Calculations with PBE in GPAW give the density and mean nearest-neighbour distance of 8 crystals of four elements, collected in the table below.

| crystal | structure | density (g/cm³) | mean nearest-neighbour distance (Å) |
|---|---|---|---|
| Al3GaAsP3 | Amm2 | 3.05 | 2.405 |
| Al3Ga3Sb4As2 | Pc | 4.59 | 2.586 |
| GeSnTeS | P4/mmm | 5.53 | 2.946 |
| TiFeBi2O6 | Amm2 | 6.58 | 1.938 |
| Co2Ni2SiGe3 | Pm | 7.60 | 2.328 |
| ZrHfTi2N4 | I-4m2 | 8.05 | 2.187 |
| Hf2V2Si3Ge | Pm | 8.12 | 2.517 |
| PdPtSiGe | Pc | 10.42 | 2.472 |

GeSnTeS tops the list for mean nearest-neighbour distance with 2.946 Å, while TiFeBi2O6 comes last with 1.938 Å. In this table, mean nearest-neighbour distance and density show no clear relation to each other.